**Computed maximum zone-centre phonon frequency without LO shift and transverse speed of sound for crystals that contain tungsten**

What follows is a table of 12 crystals that contain tungsten with their maximum zone-centre phonon frequency without LO shift and transverse speed of sound, each value calculated with PBEsol in the unnamed code.

```
crystal	max. phonon at Γ, no LO shift (cm⁻¹)	transverse speed of sound (km/s)
Ta2NbWMo2 (Cmm2)	234	2.430
Nb3W2 (Fmmm)	218	2.482
Ta2NbW5 (I4/mmm)	258	2.594
Nb2W3 (R-3m)	250	2.630
TiW4 (R-3m)	293	2.658
HfTi2WO8 (Pmm2)	947	2.660
TaW2Mo (F-43m)	231	2.763
WSiGe (Fdd2)	342	3.028
NbWSiC (Pmm2)	659	3.058
TaW2Si6 (Fmmm)	420	4.237
WMoSi2Ge2 (Amm2)	377	4.257
WB3 (R-3m)	980	4.997
```

The maximum zone-centre phonon frequency without LO shift and the transverse speed of sound broadly go together here, so that a higher maximum zone-centre phonon frequency without LO shift usually comes with a higher transverse speed of sound. Ta2NbW5 and TaW2Mo go against the trend. With a maximum zone-centre phonon frequency without LO shift of 258 cm⁻¹, Ta2NbW5 lies above TaW2Mo at 231 cm⁻¹, while its transverse speed of sound is lower, at 2.594 km/s against 2.763 km/s. HfTi2WO8 is likewise out of line when set next to WMoSi2Ge2. It has the higher maximum zone-centre phonon frequency without LO shift of the two (947 cm⁻¹, against 377 cm⁻¹ for WMoSi2Ge2), while its transverse speed of sound of 2.660 km/s is lower than the 4.257 km/s found for WMoSi2Ge2. WB3 comes out with the highest maximum zone-centre phonon frequency without LO shift in the table (980 cm⁻¹), and Nb3W2 with the lowest maximum zone-centre phonon frequency without LO shift (218 cm⁻¹).

Calculations like these leave open whether all of the crystals can be made, and some have so far only been described on paper.